## Crystals with the rock-salt structure: density, volume per atom and maximum zone-centre phonon frequency without LO shift

This table brings together 8 crystals with the rock-salt structure and their density, volume per atom and maximum zone-centre phonon frequency without LO shift. The numbers come from revPBE calculations run in Quantum ESPRESSO 7.5.

| crystal | density (g/cm³) | volume per atom (Å³) | max. phonon at Γ, no LO shift (cm⁻¹) |
|---|---|---|---|
| SrS | 3.482 | 28.541 | 162.9 |
| ZrN | 7.143 | 12.232 | 467.4 |
| LaBi | 7.684 | 37.589 | 98.7 |
| LuS | 8.765 | 19.611 | 265.4 |
| LuTe | 8.994 | 27.930 | 138.5 |
| HfB | 10.954 | 14.349 | 446.3 |
| HfC | 12.435 | 12.719 | 417.4 |
| HfN | 13.497 | 11.842 | 476.3 |

A larger volume per atom mostly goes with a lower maximum zone-centre phonon frequency without LO shift in this table, although the trend is not strict. SrS goes against this: its volume per atom is larger than that of LuTe (28.541 Å³ against 27.930 Å³), yet its maximum zone-centre phonon frequency without LO shift is higher (162.9 cm⁻¹ against 138.5 cm⁻¹). If we split the table, the 3 crystals that contain hafnium come to a mean maximum zone-centre phonon frequency without LO shift of 446.7 cm⁻¹, against 226.6 cm⁻¹ for all others. No crystal here goes above the maximum zone-centre phonon frequency without LO shift of HfN, which is 476.3 cm⁻¹, or below that of LaBi, which is 98.7 cm⁻¹.